**Band gaps of crystals that contain indium**

Using HSE06@PBE in GPAW 26.7.0, we calculated the band gaps of 11 crystals that contain indium, and the results are listed below. The structures used here had been relaxed beforehand with a different method, PBEsol. Unlike the other columns, the mean atomic mass comes straight from the formula rather than from the calculations.

<table>
<tr><th>crystal</th><th>structure</th><th>mean atomic mass (u)</th><th>band gap (eV)</th></tr>
<tr><td>Ga2InBN4</td><td>Cm</td><td>40.1</td><td>2.304</td></tr>
<tr><td>Al2InF9</td><td>P-3m1</td><td>28.3</td><td>7.877</td></tr>
<tr><td>Ga3In5Se8</td><td>C2</td><td>88.4</td><td>0.789</td></tr>
<tr><td>GaInC3N6</td><td>R3c</td><td>27.7</td><td>3.177</td></tr>
<tr><td>LaInTeS</td><td>R3m</td><td>103.3</td><td>1.389</td></tr>
<tr><td>AlGa5In2As8</td><td>I-4m2</td><td>75.3</td><td>1.018</td></tr>
<tr><td>Al2GaInP4</td><td>P1</td><td>45.3</td><td>1.995</td></tr>
<tr><td>AlGaIn2As4</td><td>P-42m</td><td>78.3</td><td>0.950</td></tr>
<tr><td>AlGaInAs3</td><td>Pc</td><td>72.7</td><td>1.221</td></tr>
<tr><td>Ga3In5S8</td><td>C2</td><td>65.0</td><td>0.760</td></tr>
<tr><td>Al2GaInO6</td><td>P-6m2</td><td>33.5</td><td>3.550</td></tr>
</table>

For band gap, the extremes are Al2InF9 (7.877 eV), with the largest value, and Ga3In5S8 (0.760 eV), with the smallest value. On the whole, band gap and mean atomic mass pull in opposite directions here: where the band gap is larger, the mean atomic mass is usually lower. Exceptions exist. For LaInTeS, the band gap is 1.389 eV and the mean atomic mass 103.3 u, for Ga3In5S8 they are 0.760 eV and 65.0 u, so the band gap of LaInTeS is larger while its mean atomic mass is higher.